# Band gap and net spin moment per atom of sheets that contain tellurium

Below you'll find 7 sheets that contain tellurium with their band gap and net spin moment per atom. These are calculated values. The method was MS2, run in GPAW 26.7.0. The geometries come from an earlier relaxation with PBEsol. That is not the method behind the values here.

```
crystal,band gap (eV),net moment per atom (μB)
VFeTe2S2,0.000,0.051
VTeSe,0.291,0.331
CrGeTe3,0.341,0.599
CrSiTe3,0.625,0.600
CrSnTe3,0.303,0.600
FeTe,0.000,0.962
VMn2SbTe5,0.000,1.302
```

The mean band gap is 0.423 eV for the 3 crystals that contain chromium. It is 0.073 eV for all others. In this set, the net spin moment per atom doesn't follow the band gap in any clear direction.